The 17 crystals of space group Cmm2 below are listed with their formation energy, density and mean nearest-neighbour distance, computed by PET-MAD-S 1.6 in UPET. The mean atomic mass is fixed by the formula and does not depend on the calculations.

```
crystal      mean atomic mass (u)  formation energy (eV/atom)  density (g/cm³)  mean nearest-neighbour distance (Å)
Mg3ZnSe2S2                  45.04                     -1.4001              3.2                                2.430
Cu3AsSe2S2                  60.95                     -0.0457              5.2                                2.337
HfSi3Ge2C2                  54.00                      0.1391              5.6                                2.055
TaCu3Se2S2                  74.21                     -0.6758              5.7                                2.350
TaSi3Ge2C2                  54.31                      0.2745              5.8                                2.043
Zn3Cd3C2S2                  62.15                      0.2054              5.9                                2.235
Al3In5N8                    47.94                     -0.6281              5.9                                2.016
Ge2Sn3C3                    67.18                      0.7491              6.0                                2.033
Zr3Ge2PbC2                  81.27                     -0.0075              6.2                                2.271
TaCu3As2I2                  96.90                     -0.1511              6.3                                2.461
Si2Ge3Pb2C                  87.56                      0.4136              6.4                                2.273
Zn3Cd3Se2C2                 71.53                      0.2487              6.4                                2.253
In5B3N8                     44.91                     -0.0471              6.6                                1.853
NbWMo2                     117.16                     -0.0264             11.9                                2.732
NaYAg5Ir5                  134.36                      0.1498             11.9                                2.667
NaYCu5Ir5                  115.89                     -0.0519             12.3                                2.539
NaYAu5Ir5                  171.49                     -0.0042             15.3                                2.693
```

Extremes of mean nearest-neighbour distance: maximum 2.732 Å (NbWMo2), minimum 1.853 Å (In5B3N8). A larger mean nearest-neighbour distance mostly goes with a higher mean atomic mass in these crystals. Counter to this, Mg3ZnSe2S2 combines a larger mean nearest-neighbour distance than Ge2Sn3C3 (2.430 Å against 2.033 Å) with a lower mean atomic mass (45.04 u against 67.18 u). Mg3ZnSe2S2 and TaCu3As2I2 have almost the same mean nearest-neighbour distance (2.430 Å and 2.461 Å) but clearly different mean atomic mass (45.04 u and 96.90 u). In the series NaYCu5Ir5 2.539 Å, NaYAg5Ir5 2.667 Å, NaYAu5Ir5 2.693 Å, only one element changes, descending its group, and the mean nearest-neighbour distance rises at every step.